# Gap between filled and empty levels and outward shift of the neighbours of point defects in crystals that contain tin, calculated values

Using the unnamed code with r2SCAN, the gap between filled and empty levels and outward shift of the neighbours were calculated for 6 point defects in crystals that contain tin, and the results are collected below.

| crystal | crystal structure | defect | gap between filled and empty levels (eV) | mean outward shift of neighbours (Å) |
|---|---|---|---|---|
| SiGeSn2O8 | P2 | Ge-on-Si antisite, cell of 48 atoms | 2.900 | 0.1 |
| SnSiO4 | Pc | O vacancy (site 2 of 4), cell of 23 atoms | 2.749 | −0.2 |
| Sn2SeS3 | – | Se-on-S antisite (site 1 of 3), sheet, cell of 36 atoms | 1.281 | 0.0 |
| SiGe6Sn5 | P31m | Sn vacancy (site 1 of 2), cell of 35 atoms | 0.000 | −0.4 |
| SiSn7 | P3m1 | Sn vacancy (site 6 of 7), cell of 31 atoms | 0.000 | −0.3 |
| SiGe2Sn | P-4m2 | Si vacancy, cell of 31 atoms | 0.000 | −0.3 |

A larger outward shift of the neighbours is, for the most part, accompanied by a larger gap between filled and empty levels. The tendency does not hold for the Se-on-S antisite in Sn2SeS3 and the O vacancy in SnSiO4. Although the Se-on-S antisite in Sn2SeS3 has a larger outward shift of the neighbours (0.0 Å, against −0.2 Å for the O vacancy in SnSiO4), its gap between filled and empty levels of 1.281 eV is smaller than the 2.749 eV of the O vacancy in SnSiO4.